The table lists effective hole mass and band gap for 6 crystals that contain indium, calculated with r2SCAN in VASP 6.6.1. The underlying structures come from a prior relaxation with PBEsol. Unlike the other columns, the mean atomic mass comes from the formula alone.

| crystal | structure | hole mass (mₑ) | mean atomic mass (u) | band gap (eV) |
|---|---|---|---|---|
| KInBrCl | P4mm | 1.143 | 67 | 3.0 |
| GaInO3 | R3c | 1.545 | 47 | 2.4 |
| ScAlInN3 | P3m1 | 0.632 | 38 | 1.7 |
| Al5Ga2InAs6P2 | Pm | 0.348 | 56 | 1.6 |
| Cs2ScInH6 | Fm-3m | 0.569 | 43 | 1.4 |
| YSc6InN8 | C2/m | 0.399 | 37 | 0.8 |

The band gap ranges from 0.8 eV for YSc6InN8 to 3.0 eV for KInBrCl. Where the band gap is larger, the effective hole mass is mostly larger as well. The trend does not hold for KInBrCl and GaInO3. With 3.0 eV against 2.4 eV, the band gap of KInBrCl is larger, while its effective hole mass, 1.143 mₑ against 1.545 mₑ, is smaller.